# Calculated density of states near the Fermi level and Fermi velocity for crystals with the half-Heusler structure

Calculations with rSCAN in VASP provide the density of states near the Fermi level and Fermi velocity of 7 crystals with the half-Heusler structure, which are given in the table below. All structures were first relaxed with PBEsol, and the calculations were then performed on them. The mean atomic mass follows from the formula and is therefore not a calculated result.

```json
[
  {"crystal": "PtIrSi", "DOS within 0.2 eV of the Fermi level (states/eV per atom)": 0.3, "mean atomic mass (u)": 138.46, "mean Fermi velocity (×10⁵ m/s)": 11.059},
  {"crystal": "ZnNiSb", "DOS within 0.2 eV of the Fermi level (states/eV per atom)": 0.4, "mean atomic mass (u)": 81.94, "mean Fermi velocity (×10⁵ m/s)": 9.061},
  {"crystal": "NiPdSi", "DOS within 0.2 eV of the Fermi level (states/eV per atom)": 0.6, "mean atomic mass (u)": 64.40, "mean Fermi velocity (×10⁵ m/s)": 7.239},
  {"crystal": "NiPtSi", "DOS within 0.2 eV of the Fermi level (states/eV per atom)": 0.6, "mean atomic mass (u)": 93.95, "mean Fermi velocity (×10⁵ m/s)": 7.110},
  {"crystal": "CoPtSi", "DOS within 0.2 eV of the Fermi level (states/eV per atom)": 0.4, "mean atomic mass (u)": 94.03, "mean Fermi velocity (×10⁵ m/s)": 6.645},
  {"crystal": "TiNiSb", "DOS within 0.2 eV of the Fermi level (states/eV per atom)": 1.0, "mean atomic mass (u)": 76.11, "mean Fermi velocity (×10⁵ m/s)": 2.659},
  {"crystal": "CoNiSi", "DOS within 0.2 eV of the Fermi level (states/eV per atom)": 1.2, "mean atomic mass (u)": 48.57, "mean Fermi velocity (×10⁵ m/s)": 2.478}
]
```

The density of states near the Fermi level and the mean atomic mass tend to move in opposite directions: where the density of states near the Fermi level is higher, the mean atomic mass is usually lower. NiPtSi and ZnNiSb form an exception: with density of states near the Fermi level values of 0.6 states/eV per atom and 0.4 states/eV per atom, the mean atomic mass of NiPtSi (93.95 u) is higher than that of ZnNiSb (81.94 u).